Formation energy, density and effective hole mass for a set of crystals that contain bromine

The table lists the formation energy, density and effective hole mass of 7 crystals that contain bromine, calculated with r2SCAN+D4 in the unnamed plane-wave code. The mean atomic masses listed are formula-based values, not calculation results.

| crystal | structure | formation energy (eV/atom) | density (g/cm³) | mean atomic mass (u) | hole mass (mₑ) |
|---|---|---|---|---|---|
| Rb2IBrO6 | R3m | -0.925 | 4.340 | 47.37 | 1.516 |
| HgH4C3Br2N | P-1 | -0.280 | 4.054 | 37.68 | 1.206 |
| Rb4Br3Cl | Im-3m | -2.128 | 3.811 | 77.13 | 1.169 |
| K4Br3Cl | Im-3m | -2.097 | 2.994 | 53.94 | 1.093 |
| RbLiIBr | R3m | -1.786 | 3.717 | 74.80 | 1.058 |
| CuAg3Br4 | P-43m | -0.499 | 5.275 | 88.35 | 0.809 |
| Cu3AgBr4 | P-43m | -0.449 | 5.342 | 77.27 | 0.666 |

Crystals with a larger effective hole mass tend to have a lower mean atomic mass. Compared with HgH4C3Br2N, Rb2IBrO6 has a larger effective hole mass (1.516 mₑ against 1.206 mₑ), while its mean atomic mass is higher (47.37 u against 37.68 u). Mean effective hole mass: 1.248 mₑ for the 3 crystals that contain rubidium, 0.944 mₑ for the rest. Rb2IBrO6 has the largest effective hole mass in the table (1.516 mₑ), and Cu3AgBr4 has the smallest effective hole mass (0.666 mₑ).